**Results for point defects in crystals that contain titanium: defect formation energy, density of states near the Fermi level and maximum shift of a host atom**

We calculated the defect formation energy, density of states near the Fermi level and maximum shift of a host atom of 15 point defects in crystals that contain titanium with PBEsol, using the unnamed code, and collected the results in this table.

```
crystal,crystal structure,defect,defect formation energy (eV),DOS within 0.4 eV of the Fermi level (states/eV per atom),max. shift of a host atom (Å)
Ti,fcc,"H interstitial, cell of 37 atoms",-0.8,1.58,0.04
TiMo,Cmmm,"Ti-on-Mo antisite, cell of 32 atoms",0.0,1.14,0.10
Ti6NO,P-31c,"O vacancy, cell of 63 atoms",6.1,0.76,0.02
TiSe,NiAs type,"Se vacancy, cell of 35 atoms",1.7,0.73,0.05
Ti3Co3SiGe2,P-6,"Ge vacancy (next to 3 Co and 6 Ti), cell of 26 atoms",3.2,0.70,0.25
Ti8Si7Ge,C2/m,"H interstitial, cell of 33 atoms",0.5,0.58,0.41
Ti4Al2WC3,R3m,"W-on-Al antisite (next to 6 Al and 6 Ti), cell of 40 atoms",2.4,0.44,0.03
Ti5NbN6,C2/m,"Nb-on-Ti antisite (site 1 of 3), cell of 36 atoms",1.5,0.42,0.06
LiTiO2,R-3m,"Li vacancy, cell of 27 atoms",1.6,0.41,0.09
TiTa2Nb2N5,I4/mmm,"Ta vacancy, cell of 49 atoms",-0.1,0.39,0.14
ZrTi2N3,P-3m1,"B interstitial, cell of 25 atoms",4.5,0.37,0.43
Ti3Ta3Al2C4,P3m1,"C interstitial, cell of 49 atoms",1.0,0.35,0.18
ZrTiSi4,F222,"B interstitial, cell of 37 atoms",-0.1,0.29,0.36
HfTi2WO8,Pmm2,"Hf-on-Ti antisite (site 2 of 2), cell of 24 atoms",-0.1,0.15,0.34
Ti2NbWO8,Cm,"F interstitial, cell of 37 atoms",-1.6,0.12,0.47
```

Among these, the F interstitial in Ti2NbWO8 has the largest maximum shift of a host atom (0.47 Å) and the O vacancy in Ti6NO has the smallest maximum shift of a host atom (0.02 Å). There is a general tendency here: the maximum shift of a host atom is mostly smaller where the density of states near the Fermi level is higher. The Ti-on-Mo antisite in TiMo and the W-on-Al antisite in Ti4Al2WC3 go against the trend. With 1.14 states/eV per atom against 0.44 states/eV per atom, the Ti-on-Mo antisite in TiMo has the higher density of states near the Fermi level, yet its maximum shift of a host atom of 0.10 Å is larger than the 0.03 Å of the W-on-Al antisite in Ti4Al2WC3. A further case is the Ge vacancy in Ti3Co3SiGe2 compared with the Li vacancy in LiTiO2. With 0.70 states/eV per atom against 0.41 states/eV per atom, the density of states near the Fermi level of the Ge vacancy in Ti3Co3SiGe2 is higher, yet its maximum shift of a host atom is larger: 0.25 Å for the Ge vacancy in Ti3Co3SiGe2 and 0.09 Å for the Li vacancy in LiTiO2. On average, the maximum shift of a host atom is 0.34 Å for the 3 crystals that contain silicon and 0.16 Å for the rest.